## Computed maximum atomic spin moment and volume per atom of selected crystals that contain cobalt

For this report I calculated the maximum atomic spin moment and volume per atom of 7 crystals that contain cobalt, using PBE in VASP, and the results are gathered in the table below.

| crystal | max. spin moment of an atom (μB) | volume per atom (Å³) |
|---|---|---|
| GdCo4B4 (P4_2/nmc) | 6.8 | 9.8 |
| TiCo2SnO6 (R3) | 2.6 | 11.1 |
| AlCo4Si4 (P4/mmm) | 0.1 | 11.7 |
| FeCo2Pt (Cm) | 2.8 | 12.5 |
| CoPd (Imma) | 1.9 | 13.3 |
| BaCo2Sb2 (P4/nmm) | 0.9 | 21.8 |
| CaIn3TlCo (Pmma) | 0.0 | 23.4 |

Broadly speaking, the volume per atom falls as the maximum atomic spin moment rises, though there are some exceptions. CoPd and AlCo4Si4 are a case where the tendency fails, since CoPd has the larger maximum atomic spin moment (1.9 μB compared with 0.1 μB) but a volume per atom that is larger (13.3 Å³ compared with 11.7 Å³). The maximum atomic spin moment ranges from 0.0 μB for CaIn3TlCo up to 6.8 μB for GdCo4B4.